## Calculated effective electron mass and density of crystals of space group R3 that contain oxygen

Calculations with r2SCAN in the unnamed plane-wave code gave effective electron mass and density for 14 crystals of space group R3 that contain oxygen. The results are listed below. Unlike the other values, the mean atomic mass is fixed by the formula.

| crystal | electron mass (mₑ) | mean atomic mass (u) | density (g/cm³) |
|---|---|---|---|
| Ga3InO6 | 0.23 | 42.00 | 6.7 |
| Zn4SiGeSn2O12 | 0.25 | 39.58 | 6.5 |
| MgZnGeSnO6 | 0.28 | 37.70 | 5.9 |
| HfCd2SnO6 | 0.29 | 61.80 | 8.2 |
| AlGa3O6 | 0.30 | 33.21 | 5.9 |
| Mg2SiSnO6 | 0.40 | 29.14 | 4.9 |
| Mg2HfSnO6 | 0.43 | 44.18 | 6.5 |
| NaHf2BiO6 | 0.58 | 68.49 | 8.5 |
| Sc5Ga3O12 | 0.62 | 31.30 | 4.8 |
| Li2TaAsO6 | 0.73 | 36.57 | 6.4 |
| LiTiSnBiO6 | 0.92 | 47.85 | 6.6 |
| LiTa2AgO6 | 1.04 | 57.27 | 8.2 |
| KLiNb2O6 | 1.06 | 32.78 | 4.3 |
| MgTi2GeO6 | 2.41 | 28.87 | 4.4 |

Crystals with a higher mean atomic mass mostly have a higher density as well. Compare KLiNb2O6 and Mg2SiSnO6. For KLiNb2O6, the mean atomic mass is 32.78 u, for Mg2SiSnO6 it is 29.14 u. So the mean atomic mass of KLiNb2O6 is higher. But the density of KLiNb2O6, 4.3 g/cm³, is lower than that of Mg2SiSnO6, 4.9 g/cm³.

Why is KLiNb2O6 less dense than Mg2SiSnO6, with heavier atoms? Its volume per atom is larger, 12.55 Å³ against 9.95 Å³. Since density is mean atomic mass over volume per atom, this fully explains it. For the 3 crystals that contain hafnium, the density averages 7.7 g/cm³. For the remaining crystals it averages 5.9 g/cm³. NaHf2BiO6 has the highest density in the table, 8.5 g/cm³. The lowest density belongs to KLiNb2O6, with 4.3 g/cm³.

The calculations say nothing about whether each crystal can be made. Some of them exist only on paper.